For 6 crystals of the WC type, the elastic constant C33 and lattice parameter c were calculated with LDA using Quantum ESPRESSO, and the results are gathered in the following table.

```
crystal,C33 (GPa),c (Å)
NbN,841.76,2.840
NbC,746.85,2.841
WN,790.07,2.857
WP,568.12,3.174
NbP,424.83,3.304
NbAs,370.68,3.443
```

As a rough tendency, rather than a strict rule, the lattice parameter c is smaller for those crystals whose elastic constant C33 is higher. The comparison between WN and NbC does not fit this picture. The elastic constant C33 of WN is 790.07 GPa, higher than the 746.85 GPa of NbC, but the lattice parameter c of WN is larger, at 2.857 Å compared with 2.841 Å. A steady decline in the elastic constant C33 is found along NbN 841.76 GPa, NbP 424.83 GPa, NbAs 370.68 GPa, where one element is exchanged for the next one down its group.